Calculated minimum direct gap, formation energy and effective electron mass of crystals of space group C2

Listed are 9 crystals of space group C2 with their minimum direct gap, formation energy and effective electron mass, as calculated with r2SCAN in the unnamed plane-wave code.

| crystal | minimum direct gap (eV) | formation energy (eV/atom) | electron mass (mₑ) |
|---|---|---|---|
| Cd2Sn2AsP3 | 0.6 | -0.18 | 0.1 |
| Cd2Ge2AsP3 | 0.9 | -0.16 | 0.1 |
| Li4ZrCO6 | 5.0 | -2.35 | 1.5 |
| Mg6TeS5 | 3.2 | -1.54 | 0.3 |
| Ge2CO6 | 4.7 | -1.49 | 0.5 |
| SiGe3O8 | 4.6 | -2.06 | 0.5 |
| Al2Cu2SeS3 | 2.0 | -0.93 | 0.3 |
| Cd2Si2AsP3 | 1.5 | -0.27 | 0.3 |
| ScAlSi2O7 | 5.3 | -3.27 | 2.2 |

The minimum direct gap ranges from 0.6 eV for Cd2Sn2AsP3 to 5.3 eV for ScAlSi2O7. The effective electron mass broadly follows the minimum direct gap: crystals whose minimum direct gap is larger mostly have a larger effective electron mass. Crystals that contain oxygen, 4 in number, average a minimum direct gap of 4.9 eV, the others 1.6 eV. In the series Cd2Si2AsP3 1.5 eV, Cd2Ge2AsP3 0.9 eV, Cd2Sn2AsP3 0.6 eV, where one element moves down a group of the periodic table, the minimum direct gap falls at each step.